Surface energy and mean nearest-neighbour distance for a set of films with (111) faces

Calculations with EAM in LAMMPS were carried out for 12 films with (111) faces. The table gives the resulting surface energy and mean nearest-neighbour distance.

```
crystal,crystal structure,film,surface energy (J/m²),mean nearest-neighbour distance (Å)
Nb(111),bcc,6.7 Å,2.5,2.6882
W(111),bcc,10.9 Å,3.0,2.6697
MgAg3(111),Cu3Au type,7.2 Å,0.8,2.8764
AgAu3(111),Cu3Au type,4.7 Å,0.9,2.7345
Ag3Pd(111),Cu3Au type,4.7 Å,1.0,2.7318
Au(111),fcc,9.5 Å,1.2,2.7792
Ta(111),bcc,8.5 Å,2.5,2.7259
Cu3Au(111),Cu3Au type,11.0 Å,1.3,2.5884
Fe(111),bcc,9.0 Å,2.0,2.4500
Ti3Ag(111),Cu3Au type,7.1 Å,1.2,2.8872
Co(111),fcc,14.2 Å,2.0,2.5007
Al(111),fcc,9.2 Å,0.9,2.8582
```

The mean nearest-neighbour distance and the surface energy tend to move in opposite directions: where the mean nearest-neighbour distance is larger, the surface energy is mostly lower. Comparing W(111) with Fe(111) gives a counterexample. The mean nearest-neighbour distance is larger for W(111) (2.6697 Å against 2.4500 Å), while the surface energy is higher (3.0 J/m² against 2.0 J/m²). The same departure is seen for Ta(111) relative to Cu3Au(111). Although Ta(111) has the larger mean nearest-neighbour distance (2.7259 Å against 2.5884 Å for Cu3Au(111)), its surface energy, 2.5 J/m², is higher than that of Cu3Au(111), which is 1.3 J/m².